# Calculated lattice parameter a and density of states near the Fermi level of crystals of the CsCl type

For 20 crystals of the CsCl type, lattice parameter a and density of states near the Fermi level were computed. The method was PBE, and the program was VASP 6.6.1. The table shows the results.

| crystal | a (Å) | DOS within 0.2 eV of the Fermi level (states/eV per atom) |
|---|---|---|
| AgAu | 3.303 | 0.29 |
| LiPt | 2.950 | 0.36 |
| AgSn | 3.568 | 0.37 |
| ZnAl | 3.197 | 0.37 |
| CoB | 2.479 | 0.44 |
| InSi | 3.493 | 0.51 |
| LuAg | 3.562 | 0.55 |
| ZnNi | 2.894 | 0.60 |
| HfPt | 3.327 | 0.79 |
| AlRu | 3.003 | 0.81 |
| MnSi | 2.796 | 0.99 |
| IrSi | 3.006 | 1.16 |
| AgW | 3.217 | 1.28 |
| CoAg | 3.068 | 1.29 |
| CuRu | 2.957 | 1.29 |
| ZrCu | 3.272 | 1.40 |
| PtIr | 3.134 | 1.57 |
| MgMo | 3.242 | 1.58 |
| AuIr | 3.185 | 1.63 |
| CoRu | 2.923 | 1.75 |

The lattice parameter a and the density of states near the Fermi level show no clear relation in this table. LiPt and CuRu have nearly the same lattice parameter a, 2.950 Å and 2.957 Å. Their density of states near the Fermi level differs clearly: 0.36 states/eV per atom against 1.29 states/eV per atom.

The crystals that contain iridium number 3. Their density of states near the Fermi level is 1.45 states/eV per atom on average, against 0.86 states/eV per atom for the others. CoRu has the highest density of states near the Fermi level in the table, 1.75 states/eV per atom. The lowest density of states near the Fermi level belongs to AgAu, with 0.29 states/eV per atom.